The following table gives the density of states near the Fermi level and mean nearest-neighbour distance of 12 crystals of space group R3m that contain carbon. The values are results of rev-vdW-DF2 calculations carried out in CP2K. Unlike the other quantities, the mean atomic mass requires no calculation beyond the formula.

| crystal | mean atomic mass (u) | DOS within 0.2 eV of the Fermi level (states/eV per atom) | mean nearest-neighbour distance (Å) |
|---|---|---|---|
| GePb5C4 | 115.7 | 0.2 | 2.39 |
| ZrWBC | 74.5 | 0.4 | 2.24 |
| ZrHfCN | 73.9 | 0.2 | 2.29 |
| GeSn5C4 | 71.4 | 0.2 | 2.27 |
| Ge2SnC | 69.0 | 0.1 | 2.20 |
| TiTaCN | 63.7 | 0.3 | 2.16 |
| TaSiC2 | 58.3 | 0.4 | 1.78 |
| SiSnC2 | 42.7 | 0.1 | 1.83 |
| Si3GeC | 33.8 | 0.1 | 2.14 |
| TiVCN | 31.2 | 0.4 | 2.08 |
| Si2GeC2 | 30.6 | 0.1 | 1.97 |
| GeSnC8 | 28.7 | 0.2 | 1.66 |

Sorting the table by mean nearest-neighbour distance shows the mean atomic mass increasing for the most part. TiVCN and TaSiC2 do not fit the pattern. With 2.08 Å, TiVCN has a larger mean nearest-neighbour distance than TaSiC2 with 1.78 Å, yet the mean atomic mass of TiVCN (31.2 u) is lower than that of TaSiC2 (58.3 u). The largest mean nearest-neighbour distance belongs to GePb5C4 (2.39 Å) and the smallest to GeSnC8 (1.66 Å).

Calculations of this kind do not show whether all of these crystals can be made, and some of them exist only on paper.